We calculated the surface energy and mean nearest-neighbour distance of 8 films with (110) faces with PET-OMat-S, using UPET 0.3.1, and collected the results in the table.

| crystal | crystal structure | film | surface energy (J/m²) | mean nearest-neighbour distance (Å) |
|---|---|---|---|---|
| GaP(110) | zinc blende | 13.5 Å | 0.744 | 2.37 |
| Mn2NiPd(110) | P4/mmm | 8.1 Å | 1.592 | 2.53 |
| InP(110) | zinc blende | 12.5 Å | 0.582 | 2.56 |
| CoNiW2(110) | Pmmm | 10.9 Å | 2.515 | 2.57 |
| TiNbRu2(110) | P4/mmm | 4.3 Å | 2.175 | 2.59 |
| ZrSi2(110) | Cmcm | 14.3 Å | 1.696 | 2.56 |
| TaW(110) | CsCl type | 4.6 Å | 2.713 | 2.66 |
| ZnO(110) | rock salt | 7.7 Å | 1.411 | 2.09 |

There is a clear tendency in the table. Crystals whose surface energy is higher usually have a mean nearest-neighbour distance that is larger. An exception is ZnO(110): its surface energy is higher than that of InP(110) (1.411 J/m² against 0.582 J/m²), yet its mean nearest-neighbour distance is smaller (2.09 Å against 2.56 Å).